The mean nearest-neighbour distance and surface energy given here for 10 films that contain calcium are calculated values, obtained with PBE in VASP.

\begin{tabular}{lrrrr}
\hline
crystal & crystal structure & film & mean nearest-neighbour distance (Å) & surface energy (J/m²) \\
\hline
SrCa(110) & P4/mmm & 14.4 Å & 4.0116 & 0.395 \\
CaV2O6(010) & C2/m & 7.3 Å & 1.7643 & 0.400 \\
CaGa2Sb2(11-20) & R-3m & 8.7 Å & 2.7075 & 0.549 \\
Ca3BN3(110) & P4/mmm & 12.6 Å & 1.8980 & 0.576 \\
CaO(001) & rock salt & 4.8 Å & 2.3189 & 0.623 \\
CaZn2As2(10-11) & P-3m1 & 6.4 Å & 2.5459 & 0.682 \\
CaAg2P2(100) & I4/mmm & 8.4 Å & 2.5527 & 0.702 \\
CaSi(001) & Cmcm & 9.7 Å & 2.7509 & 0.779 \\
Ca2Sn(001) & Pnma & 9.6 Å & 3.2005 & 0.923 \\
CaCo2As2(101) & I4/mmm & 7.5 Å & 2.4039 & 0.957 \\
\hline
\end{tabular}

Values of surface energy extend from 0.395 J/m², calculated for SrCa(110), up to 0.957 J/m², calculated for CaCo2As2(101). No consistent connection is found here between mean nearest-neighbour distance and surface energy.